Calculated values of volume per atom, formation energy and net spin moment per atom for 6 crystals that contain silicon follow. Method: PBE. Program: VASP.

| crystal | volume per atom (Å³) | formation energy (eV/atom) | net moment per atom (μB) |
|---|---|---|---|
| Sc2Fe3NiSi4 (Pma2) | 13.15 | -0.71 | 0.14 |
| Ca2Ni3Si2 (Pmma) | 17.40 | -0.56 | 0.00 |
| Ru3Si (Fm-3m) | 13.66 | 0.04 | 0.44 |
| Zr3Fe2SiP2 (Cmcm) | 15.14 | -1.01 | 0.01 |
| Ta3Co3SiGe2 (P2_1/m) | 13.90 | -0.49 | 0.00 |
| Sr2VSi3 (Fddd) | 24.59 | -0.17 | 0.00 |

In most cases, the net spin moment per atom is smaller where the volume per atom is larger. Ru3Si runs against this: its volume per atom is larger than that of Sc2Fe3NiSi4 (13.66 Å³ against 13.15 Å³), yet its net spin moment per atom is larger (0.44 μB against 0.14 μB). The volume per atom of Ru3Si and of Ta3Co3SiGe2 is almost equal, 13.66 Å³ against 13.90 Å³. The net spin moment per atom is not: 0.44 μB against 0.00 μB.